Crystals that contain phosphorus, calculated band gap and minimum optical phonon frequency

In the table below, 11 crystals that contain phosphorus are listed together with their band gap and minimum optical phonon frequency, which were calculated with PBEsol using the unnamed plane-wave code.

```
crystal            band gap (eV)  min. optical phonon at Γ (cm⁻¹)
In7Sb2As4P (R3m)             0.0                               21
Al5GaAs3P3 (P3m1)            1.2                               48
AlIn5As2P4 (Cm)              0.6                               50
GaPSe2S2 (C2)                1.5                               54
CdSnP2 (I-42d)               0.4                               56
Al2Ga4P3N3 (Pm)              0.0                               60
AlIn2P3 (Imm2)               1.3                               67
Ga2InP3 (C222)               1.1                               72
Al3BAsP3 (Pmm2)              0.6                               79
MgAlPO5 (P2_1/c)             5.1                               81
MoP2 (Cmc2_1)                0.0                              217
```

No consistent connection is found between the band gap and the minimum optical phonon frequency of the crystals listed. Of the crystals listed, MoP2 has the highest minimum optical phonon frequency, at 217 cm⁻¹, and In7Sb2As4P the lowest, at 21 cm⁻¹. The band gaps given here were calculated with PBEsol and are therefore usually smaller than measured ones.